For 11 crystals of space group P-3m1 I calculated the elastic constant C11, volume per atom, maximum zone-centre phonon frequency without LO shift and elastic constant C33 with MACE-MPA-0, using MACE. The results are in the table.

| crystal | C11 (GPa) | volume per atom (Å³) | max. phonon at Γ, no LO shift (cm⁻¹) | C33 (GPa) |
|---|---|---|---|---|
| CsRbCl2 | 13.91 | 40.0 | 142.3 | 30.39 |
| ZnPb2S3 | 56.88 | 23.3 | 260.2 | 99.88 |
| Hg2PbS3 | 77.99 | 23.3 | 220.5 | 90.45 |
| Zr2TiS6 | 250.47 | 17.8 | 314.5 | 143.66 |
| Cs2SiPbO4 | 62.24 | 17.7 | 442.0 | 116.55 |
| CrAuS2 | 104.71 | 17.4 | 260.1 | 114.66 |
| Ba2SrSn3O9 | 245.89 | 14.4 | 710.2 | 240.98 |
| Nb4CS2N | 252.21 | 13.5 | 444.4 | 280.26 |
| TaMoC2 | 609.15 | 11.1 | 620.0 | 716.24 |
| ScGa3O6 | 275.22 | 11.0 | 652.8 | 258.69 |
| Nb2SiN3 | 489.63 | 10.1 | 604.4 | 506.72 |

The lowest elastic constant C11 belonged to CsRbCl2 (13.91 GPa) and the highest elastic constant C11 to TaMoC2 (609.15 GPa). Crystals with a higher elastic constant C33 mostly had a higher elastic constant C11 as well. ZnPb2S3 and Hg2PbS3 did not fit this. The elastic constant C33 of ZnPb2S3 was higher (99.88 GPa against 90.45 GPa), but its elastic constant C11 was lower, 56.88 GPa against 77.99 GPa. I split the table into the 3 crystals that contain lead and the remainder. The mean elastic constant C11 was 65.70 GPa for the first group and 280.15 GPa for the second.